The minimum direct gap, electron affinity and ionisation energy shown here for 7 films that contain nitrogen were obtained by calculation, with HSEsol as the method and the unnamed code as the program. For the structures themselves we relied on a previous relaxation with PBE.

```
crystal,crystal structure,film,minimum direct gap (eV),electron affinity (eV),ionisation energy (eV)
Sc3AlN4(010),C2/m,6.2 Å,2.301,1.94,4.098
YScIn2N4(11-20),–,"7 Å, Y at the surface",2.110,2.69,4.758
ScInN2(11-20),–,"7 Å, Sc at the surface",2.391,2.99,5.266
ScAlIn2N4(010),Cm,5.2 Å,1.701,3.61,5.284
Al9SbAs2N6(100),–,"10 Å, Sb at the surface",2.025,3.65,5.645
La4Se3N2(100),Pnnm,7.2 Å,2.189,3.52,5.670
BN(110),zinc blende,11.5 Å,4.374,3.74,7.583
```

On the whole, crystals with a higher ionisation energy also have a larger electron affinity, though the pattern is not without exceptions. The tendency does not always hold. For La4Se3N2(100) the ionisation energy is 5.670 eV, for ScAlIn2N4(010) it is 5.284 eV. The electron affinity of La4Se3N2(100) is 3.52 eV, which is smaller than the 3.61 eV of ScAlIn2N4(010). The electron affinity spans from 1.94 eV for Sc3AlN4(010) up to 3.74 eV for BN(110).